## Computed formation energy and mean nearest-neighbour distance for crystals of space group F-43m

For 16 crystals of space group F-43m, the formation energy and mean nearest-neighbour distance were calculated with MACE-MPA-0 using MACE. The results are tabulated below. Mean atomic mass was not a result of the runs. It was worked out from each formula.

| crystal | formation energy (eV/atom) | mean atomic mass (u) | mean nearest-neighbour distance (Å) |
|---|---|---|---|
| TiCO4 | -2.078 | 20.6 | 1.448 |
| ScAl6GaN8 | -1.314 | 24.3 | 1.925 |
| ZnAl4CdO8 | -2.665 | 29.6 | 1.953 |
| CsKMnH6 | -0.162 | 25.9 | 1.969 |
| KLiTi4O8 | -2.816 | 26.1 | 2.052 |
| SrTiSnPbO6 | -2.406 | 55.7 | 2.155 |
| KLaTiBiO6 | -2.363 | 53.1 | 2.171 |
| LaAgPbTeO6 | -1.505 | 67.8 | 2.171 |
| BaSrZrNbO6 | -3.120 | 50.5 | 2.237 |
| KLaHfBiO6 | -2.487 | 66.1 | 2.253 |
| Zn8SeS6O | -0.841 | 50.6 | 2.253 |
| CuIr2P2I2 | -0.141 | 109.1 | 2.392 |
| MnCoCuPb | 0.311 | 96.2 | 2.700 |
| RbKInCuCl6 | -1.429 | 51.6 | 2.753 |
| Li2AuSb | -0.527 | 83.2 | 2.858 |
| NaGaCd2 | -0.052 | 79.4 | 3.086 |

A higher mean atomic mass tended to go with a larger mean nearest-neighbour distance in this table. One case ran the other way: LaAgPbTeO6, with the higher mean atomic mass (67.8 u against 51.6 u for RbKInCuCl6), had a mean nearest-neighbour distance of 2.171 Å, smaller than the 2.753 Å of RbKInCuCl6. Another exception was found for SrTiSnPbO6 and BaSrZrNbO6. SrTiSnPbO6 showed a higher mean atomic mass than BaSrZrNbO6, 55.7 u against 50.5 u, while its mean nearest-neighbour distance was smaller, 2.155 Å against 2.237 Å.